The table lists 15 point defects in crystals that contain tin with their change in volume per atom and distance to the site's neighbours. All values come from PBEsol calculations run in VASP 6.6.1.

```json
[
  {"crystal": "Si8GeSn3", "crystal structure": "P31m", "defect": "12.5% Sb", "change in volume (%)": 4.6, "mean distance to neighbours (Å)": 2.743},
  {"crystal": "Ta3Sn", "crystal structure": "Pm-3n", "defect": "16.7% Hf", "change in volume (%)": 2.2, "mean distance to neighbours (Å)": 3.086},
  {"crystal": "SiSn", "crystal structure": "R3m", "defect": "20% Sb", "change in volume (%)": 1.5, "mean distance to neighbours (Å)": 2.601},
  {"crystal": "CdCu2SnS4", "crystal structure": "I-42m", "defect": "Bi-doped, cell of 32 atoms", "change in volume (%)": 1.4, "mean distance to neighbours (Å)": 2.631},
  {"crystal": "SiGe2Sn", "crystal structure": "P3m1", "defect": "Bi-doped, cell of 36 atoms", "change in volume (%)": 1.3, "mean distance to neighbours (Å)": 2.712},
  {"crystal": "GeSn", "crystal structure": "I-4m2", "defect": "12.5% As, +1.5% biaxial strain in the (001) plane", "change in volume (%)": 0.8, "mean distance to neighbours (Å)": 2.725},
  {"crystal": "GeSn2Te2Se", "crystal structure": "P3m1", "defect": "Bi-doped, cell of 24 atoms", "change in volume (%)": 0.6, "mean distance to neighbours (Å)": 3.169},
  {"crystal": "Si5GeSn2", "crystal structure": "R3m", "defect": "20% Ga", "change in volume (%)": 0.5, "mean distance to neighbours (Å)": 2.623},
  {"crystal": "Si5Sn", "crystal structure": "Fmm2", "defect": "Ge-doped, cell of 36 atoms", "change in volume (%)": 0.3, "mean distance to neighbours (Å)": 2.419},
  {"crystal": "Si3Sn", "crystal structure": "P3m1", "defect": "Sb-doped, cell of 36 atoms", "change in volume (%)": 0.2, "mean distance to neighbours (Å)": 2.575},
  {"crystal": "Si3Sn2", "crystal structure": "R3m", "defect": "16.7% P", "change in volume (%)": -0.1, "mean distance to neighbours (Å)": 2.494},
  {"crystal": "Si4Ge3Sn3", "crystal structure": "R3m", "defect": "8.33% P", "change in volume (%)": -0.2, "mean distance to neighbours (Å)": 2.510},
  {"crystal": "SiGeSn", "crystal structure": "P-3m1", "defect": "25% P", "change in volume (%)": -0.6, "mean distance to neighbours (Å)": 2.421},
  {"crystal": "Si2GeSnC2", "crystal structure": "P3m1", "defect": "25% As", "change in volume (%)": -1.5, "mean distance to neighbours (Å)": 2.044},
  {"crystal": "Cs2SnBr6", "crystal structure": "Fm-3m", "defect": "16.7% Se", "change in volume (%)": -3.1, "mean distance to neighbours (Å)": 2.572}
]
```

Put the distance to the site's neighbours next to the change in volume per atom. Where the distance to the site's neighbours is larger, the change in volume per atom is mostly larger as well. Compare Bi-doped GeSn2Te2Se with SiSn with 20% Sb. The distance to the site's neighbours is 3.169 Å for Bi-doped GeSn2Te2Se and 2.601 Å for SiSn with 20% Sb. The change in volume per atom is 0.6 % for Bi-doped GeSn2Te2Se and 1.5 % for SiSn with 20% Sb. So here the trend breaks, since the change in volume per atom of Bi-doped GeSn2Te2Se is smaller.

Bi-doped GeSn2Te2Se has the largest distance to the site's neighbours here, 3.169 Å. Si2GeSnC2 with 25% As has the smallest, 2.044 Å. 10 of the crystals contain silicon. Their average distance to the site's neighbours comes to 2.514 Å. The other crystals average 2.837 Å. The distance to the site's neighbours of Sb-doped Si3Sn is 2.575 Å. That of Cs2SnBr6 with 16.7% Se is 2.572 Å, nearly the same. But their change in volume per atom values, 0.2 % and -3.1 %, are clearly apart.